## Computed transverse speed of sound, longitudinal speed of sound and volume per atom in a set of crystals that contain titanium

For 13 crystals that contain titanium, the transverse speed of sound, longitudinal speed of sound and volume per atom were calculated with PBEsol, using the unnamed code. The results are given in the following table.

| crystal | transverse speed of sound (km/s) | longitudinal speed of sound (km/s) | volume per atom (Å³) |
|---|---|---|---|
| Ti3MoN4 (P-6m2) | 5.442 | 9.3 | 9.55 |
| Ti2NbN3 (I4/mmm) | 5.318 | 9.2 | 9.74 |
| Ti3NbAl2N2 (P3m1) | 4.898 | 8.1 | 13.13 |
| Ti2Ta2VC5 (R-3m) | 4.836 | 8.0 | 10.10 |
| TiTaSiC3 (Imm2) | 4.614 | 7.9 | 9.83 |
| HfTiC2 (I4_1/amd) | 4.418 | 7.3 | 11.12 |
| TiSiN2O (Cc) | 3.960 | 7.7 | 14.09 |
| TiTaB2 (P4/mmm) | 3.902 | 6.7 | 11.59 |
| Ti3AlN4 (P3m1) | 3.791 | 8.3 | 11.54 |
| Zr2TiN (P6_3/mmc) | 3.358 | 6.1 | 16.34 |
| TiVO4 (I-4m2) | 3.349 | 7.7 | 10.92 |
| Ti2PtMo (Heusler) | 2.997 | 5.6 | 14.99 |
| ZrTiGe2 (P-6m2) | 2.714 | 5.3 | 17.43 |

The volume per atom ranges from 9.55 Å³ for Ti3MoN4 to 17.43 Å³ for ZrTiGe2. The data indicate that a smaller volume per atom is usually found alongside a higher longitudinal speed of sound. Compared with TiVO4, Ti3NbAl2N2 has a higher longitudinal speed of sound, 8.1 km/s against 7.7 km/s. Its volume per atom, however, is larger: 13.13 Å³ against 10.92 Å³. For the 3 entries that contain carbon, the mean volume per atom comes to 10.35 Å³. The rest of the table averages 12.93 Å³. The calculations do not establish that every one of these crystals can be produced. Some of them exist only on paper.